### Crystals that contain antimony: calculated Fermi velocity, density of states near the Fermi level and density

For 8 crystals that contain antimony, the table reports Fermi velocity, density of states near the Fermi level and density. All entries come from r2SCAN calculations run in GPAW.

| crystal | mean Fermi velocity (×10⁵ m/s) | DOS within 0.2 eV of the Fermi level (states/eV per atom) | density (g/cm³) |
|---|---|---|---|
| GeSb (CsCl type) | 14.804 | 0.5 | 7.15 |
| GaSb (P6/mmm) | 11.957 | 0.4 | 6.64 |
| HfSb (CsCl type) | 4.908 | 1.0 | 11.32 |
| PdPtSbI (P3m1) | 4.423 | 0.5 | 9.79 |
| TiSb (zinc blende) | 2.375 | 1.2 | 4.67 |
| AlSb (I-4m2) | 12.051 | 0.4 | 5.32 |
| SbS (NiAs type) | 8.842 | 0.4 | 5.64 |
| GaSb (P4/mmm) | 9.987 | 0.5 | 6.30 |

Sorted by density, the crystals fall in no recognizable order of density of states near the Fermi level. Among all entries, HfSb shows the highest density (11.32 g/cm³) and TiSb the lowest (4.67 g/cm³).